**Calculated mean nearest-neighbour distance and surface energy of films that contain silicon**

Collected here are the mean nearest-neighbour distance and surface energy of 7 films that contain silicon. None of the values is taken from experiment, since each was obtained in a PET-OMAD-S calculation with UPET 0.3.1.

```
crystal,crystal structure,film,mean nearest-neighbour distance (Å),surface energy (J/m²)
TaSi2(0001),P6_222,6.6 Å,2.561,2.3
TaSiAs(100),P4/nmm,7.0 Å,2.565,2.1
ZrHfSi2(010),P2_1/m,3.8 Å,2.532,2.0
WMoSi3Ge(010),Amm2,9.1 Å,2.544,2.0
ZrSiC2(11-20),P6_3mc,6.7 Å,1.910,1.4
Si2Ge2SnC(100),Imm2,5.8 Å,2.084,1.2
Si2GeC(100),Pmn2_1,3.4 Å,1.931,1.0
```

As a rule, though not without exceptions, the crystals with a higher surface energy are also those with a larger mean nearest-neighbour distance. Not all crystals follow the trend, as TaSi2(0001) and TaSiAs(100) show. The surface energy is higher for TaSi2(0001) (2.3 J/m² versus 2.1 J/m²), but the mean nearest-neighbour distance of TaSi2(0001), 2.561 Å, is smaller than that of TaSiAs(100), 2.565 Å.